Table of defect formation energy and maximum gap near the Fermi level for point defects in crystals that contain tin

Using GPAW and PBE+D3(BJ), we calculated the defect formation energy and maximum gap near the Fermi level for 13 point defects in crystals that contain tin, and the table shows the results.

| crystal | crystal structure | defect | defect formation energy (eV) | max. gap near the Fermi level (eV) |
|---|---|---|---|---|
| Sn3SeS5 | P3m1 | S vacancy (site 5 of 5), cell of 35 atoms | 1.856 | 0.515 |
| TiSnSeS3 | P3m1 | Se-on-Ti antisite, cell of 24 atoms | 4.408 | 0.221 |
| MgSn2O3 | P2_1/m | Mg-on-Sn antisite (site 1 of 2), cell of 24 atoms | -1.892 | 1.483 |
| HfSn3S8 | Cm | S vacancy (site 2 of 8), cell of 23 atoms | 1.855 | 0.758 |
| SnSeS | P3m1 | Se-on-Sn antisite (site 1 of 2), cell of 24 atoms | 1.831 | 0.638 |
| Sn2SeS3 | P3m1 | H interstitial, cell of 25 atoms | 0.543 | 0.547 |
| Sn4Se3S5 | P3m1 | Se-on-Sn antisite (site 2 of 4), cell of 36 atoms | 1.754 | 0.608 |
| HfSnSe2S2 | P2/m | Se interstitial, cell of 25 atoms | 1.135 | 0.431 |
| ZrSn3Se5S3 | Pm | S vacancy (next to 1 Sn and 2 Zr), cell of 23 atoms | 2.200 | 0.245 |
| SnBi2Sb2Te7 | P-3m1 | Bi vacancy, cell of 35 atoms | 2.019 | 0.273 |
| HfSnS4 | P-3m1 | Li interstitial, cell of 25 atoms | -1.824 | 0.885 |
| TiSnSe4 | P3m1 | Se-on-Ti antisite, cell of 24 atoms | 3.638 | 0.346 |
| TiSnS4 | P3m1 | S-on-Sn antisite, cell of 24 atoms | 2.461 | 0.449 |

A higher defect formation energy mostly comes with a smaller maximum gap near the Fermi level. The S vacancy in HfSn3S8 and the H interstitial in Sn2SeS3 go against this trend. The S vacancy in HfSn3S8 has the higher defect formation energy (1.855 eV against 0.543 eV), yet its maximum gap near the Fermi level is larger, at 0.758 eV against 0.547 eV.

The defect energies are for neutral defects, with atoms exchanged with the pure elements.